Calculated electron affinity, band gap and ionisation energy of films that contain indium

Set: 12 films that contain indium. Quantities: electron affinity, band gap and ionisation energy. Source: PBE calculations in GPAW 26.7.0.

| crystal | crystal structure | film | electron affinity (eV) | band gap (eV) | ionisation energy (eV) |
|---|---|---|---|---|---|
| In2O3(0001) | – | 10 Å, In at the surface | 5.15 | 1.36 | 6.51 |
| In4SeS5(100) | C2 | 14.6 Å | 5.45 | 0.51 | 5.96 |
| In2Se3(100) | Imm2 | 10.4 Å | 4.53 | 1.12 | 5.64 |
| Al2In2P3N(11-20) | – | 8 Å, N at the surface | 4.31 | 0.82 | 5.13 |
| In2AsP(110) | – | 9 Å, P at the surface | 4.29 | 0.82 | 5.11 |
| InCuO2(11-20) | R-3m | 5.0 Å | 4.34 | 0.34 | 4.69 |
| ScInN2(11-20) | – | 7 Å, Sc at the surface | 3.30 | 1.33 | 4.63 |
| Sc2AlInN4(11-20) | P3m1 | 3.5 Å | 2.70 | 1.76 | 4.46 |
| AlIn4P5(100) | I-4 | 13.9 Å | 3.37 | 1.02 | 4.39 |
| Sc2InN3(001) | – | 14 Å, In at the surface | 3.75 | 0.23 | 3.98 |
| YScInN3(11-20) | P3m1 | 8.4 Å | 2.84 | 0.75 | 3.59 |
| Y2ScInN4(100) | I-4m2 | 4.8 Å | 2.43 | 1.02 | 3.44 |

Top of the range in band gap: Sc2AlInN4(11-20), 1.76 eV. Bottom: Sc2InN3(001), 0.23 eV. The electron affinity gives no useful guide to the band gap for these crystals.